The following density and band gap values were obtained from Quantum ESPRESSO calculations with PBEsol. The set comprised 9 crystals that contain calcium.

| crystal | structure | density (g/cm³) | band gap (eV) |
|---|---|---|---|
| CaZnW2O8 | P2 | 7.0 | 3.24 |
| Ca2HfRuO6 | I4/m | 6.3 | 0.00 |
| SrCaVO4 | I4mm | 4.7 | 0.00 |
| Ca2LiRuO6 | I4/m | 4.4 | 0.00 |
| CaLiGaAs2 | P3m1 | 4.3 | 0.00 |
| CaMgTe2 | P3m1 | 3.5 | 2.26 |
| CaMgO4 | P2_1/c | 3.2 | 3.46 |
| Ca2SiO4 | Pnma | 3.0 | 4.27 |
| Ca4Al6O13 | I-43m | 2.6 | 3.96 |

As a rule, where the density was higher, the band gap was smaller. CaZnW2O8 and CaLiGaAs2 went against this trend. CaZnW2O8 had the higher density of the two (7.0 g/cm³ against 4.3 g/cm³), yet its band gap was larger: 3.24 eV against 0.00 eV.

Band gaps calculated with PBEsol were usually smaller than measured ones.